### Results for crystals of space group Cmmm that contain oxygen: density, band gap and volume per atom

The values in this table were calculated, not taken from elsewhere: density, band gap and volume per atom for 7 crystals of space group Cmmm that contain oxygen, from PBEsol+U runs in VASP.

```
crystal  density (g/cm³)  band gap (eV)  volume per atom (Å³)
TaNbO4             8.014            0.0                  11.7
LuWO4              9.352            0.0                  12.5
ScWO4              7.006            0.0                  11.6
LaWO4              7.501            0.0                  14.3
VSnO4              5.850            1.6                  11.1
HfTi3O8            5.627            2.2                  11.1
HfSnO4             8.130            2.3                  12.3
```

- There was a general tendency for a higher density to go with a larger volume per atom.
- This did not hold for HfSnO4 compared with LaWO4. With a higher density of 8.130 g/cm³ against 7.501 g/cm³, HfSnO4 still had a smaller volume per atom, 12.3 Å³ against 14.3 Å³.
- Density is the mean atomic mass divided by the volume per atom. With the mass in u and the volume in Å³, multiplying by 1.6605 gives g/cm³.
- The lowest density belonged to HfTi3O8 (5.627 g/cm³) and the highest density to LuWO4 (9.352 g/cm³).